Minimum direct gap and lattice parameter a across crystals of space group R32

The table lists minimum direct gap and lattice parameter a for 6 crystals of space group R32, calculated with PBE+D3(BJ) in VASP. Mean atomic masses follow from the chemical formulas and are not results of the calculations.

```
crystal   minimum direct gap (eV)  a (Å)  mean atomic mass (u)
AlB5N6                      3.764   4.53                  13.8
LiP2HO6                     3.275   4.45                  16.6
InB5N6                      3.168   4.65                  21.1
Sc2H3Br3                    2.080   6.16                  41.6
NaP2HO6                     1.863   4.63                  18.2
KP2HO6                      0.266   4.78                  19.8
```

The minimum direct gap ranges from 0.266 eV for KP2HO6 to 3.764 eV for AlB5N6. A larger minimum direct gap generally goes with a smaller lattice parameter a in this set. Against this tendency, AlB5N6 has a larger minimum direct gap than LiP2HO6 (3.764 eV against 3.275 eV) and still a larger lattice parameter a (4.53 Å against 4.45 Å). The mean minimum direct gap is 1.801 eV for the 3 crystals that contain oxygen and 3.004 eV for the remainder. Along LiP2HO6 3.275 eV, NaP2HO6 1.863 eV, KP2HO6 0.266 eV, where only one element changes down its group, the minimum direct gap falls at each step.